## Crystals of three elements, formation energy and Fermi velocity

Here are 10 crystals of three elements. Their formation energy and Fermi velocity were calculated with revPBE in GPAW. The mean atomic mass is not a computed result, it follows from the formula.

| crystal | mean atomic mass (u) | formation energy (eV/atom) | mean Fermi velocity (×10⁵ m/s) |
|---|---|---|---|
| TaNbC2 (P4/mmm) | 74 | -0.64 | 8.5 |
| Sc2ZnSi (P4/mmm) | 46 | -0.45 | 2.8 |
| TaNiSi (half-Heusler) | 89 | -0.32 | 3.7 |
| PdPtTe2 (P-3m1) | 139 | -0.28 | 5.5 |
| CoNi2Sn (F-43m) | 74 | 0.01 | 2.1 |
| NiMoSi (half-Heusler) | 61 | 0.02 | 1.9 |
| Ni2AuSn (F-43m) | 108 | 0.05 | 5.6 |
| Ni2AgSn (F-43m) | 86 | 0.11 | 5.5 |
| NiCu2Ag (F-43m) | 73 | 0.17 | 5.6 |
| CdFeCo2 (Heusler) | 72 | 0.24 | 2.7 |

The formation energy ranges from -0.64 eV/atom for TaNbC2 to 0.24 eV/atom for CdFeCo2. There is no clear relation between the formation energy and the Fermi velocity in this table. Mean formation energy: 0.01 eV/atom for the 6 crystals that contain nickel, -0.28 eV/atom for the others.